## Crystals of space group P-6m2: longitudinal speed of sound, density and elastic constant C11

Below are the longitudinal speed of sound, density and elastic constant C11 of 11 crystals of space group P-6m2. All values were calculated at the MACE-MPA-0 level with MACE. As a caveat, the calculations do not demonstrate that all of these crystals can be produced. Some of them have so far been described only on paper.

| crystal | longitudinal speed of sound (km/s) | density (g/cm³) | C11 (GPa) |
|---|---|---|---|
| Co4PtGe | 5.0 | 11.19 | 317.27 |
| Ni7Si4 | 6.2 | 6.82 | 298.34 |
| Co5Pd3 | 5.2 | 9.96 | 292.68 |
| TiNbAlC | 7.2 | 5.20 | 281.68 |
| LuSc2AlO6 | 6.8 | 5.30 | 247.88 |
| MgZnO2 | 6.8 | 4.38 | 188.18 |
| GaInBi2O6 | 5.0 | 7.88 | 174.69 |
| Mn3Fe3GeSn | 4.3 | 8.37 | 168.38 |
| NdGaGe | 4.3 | 7.14 | 127.40 |
| Sc2GaInS6 | 5.5 | 3.48 | 102.04 |
| Cu3Ag3Sn2 | 3.4 | 9.14 | 97.07 |

The density ranges from 3.48 g/cm³ for Sc2GaInS6 to 11.19 g/cm³ for Co4PtGe. The density and the longitudinal speed of sound broadly move in opposite directions. Crystals with a higher density mostly have a lower longitudinal speed of sound. One departure from the trend: Co5Pd3 has a higher density than NdGaGe (9.96 g/cm³ versus 7.14 g/cm³), while its longitudinal speed of sound is higher (5.2 km/s versus 4.3 km/s). A mean density of 8.90 g/cm³ is found for the 3 crystals that contain germanium, compared with 6.52 g/cm³ for the remainder.